The table lists the maximum zone-centre phonon frequency without LO shift, band gap, minimum optical phonon frequency and volume per atom of 9 crystals of three elements. All values were calculated with LDA in the unnamed plane-wave code.

| crystal | max. phonon at Γ, no LO shift (cm⁻¹) | band gap (eV) | min. optical phonon at Γ (cm⁻¹) | volume per atom (Å³) |
|---|---|---|---|---|
| GeSn5N8 (I-4) | 758 | 0.5 | 77.6 | 13.74 |
| TiWC2 (R-3m) | 734 | 0.0 | 135.4 | 9.82 |
| CaSiF6 (Fm-3m) | 727 | 7.4 | −33.0 | 14.55 |
| HfSnO4 (P4/mmm) | 671 | 0.8 | −369.5 | 10.58 |
| Nb4GeC3 (P-43m) | 653 | 0.0 | 114.2 | 15.68 |
| CaSnF6 (Fm-3m) | 636 | 5.8 | −26.6 | 17.89 |
| NiPdSi2 (P2_1/m) | 403 | 0.0 | 131.1 | 12.93 |
| Ca2AgAu (Heusler) | 213 | 0.0 | 57.8 | 22.13 |
| La2I3Br3 (Amm2) | 161 | 1.7 | 51.6 | 32.11 |

A mean band gap of 4.4 eV holds for the 3 crystals that contain calcium. The other crystals have a mean band gap of 0.5 eV. The minimum optical phonon frequency tends to fall as the band gap rises. When the band gap is larger, the minimum optical phonon frequency is mostly lower. An exception is CaSnF6. Its band gap of 5.8 eV is larger than the 0.8 eV of HfSnO4. Its minimum optical phonon frequency of −26.6 cm⁻¹ is higher than the −369.5 cm⁻¹ of HfSnO4.

Band gaps calculated with LDA are usually smaller than measured ones. Negative values in the phonon table mark imaginary frequencies. Where they occur, the structure is not stable in this form.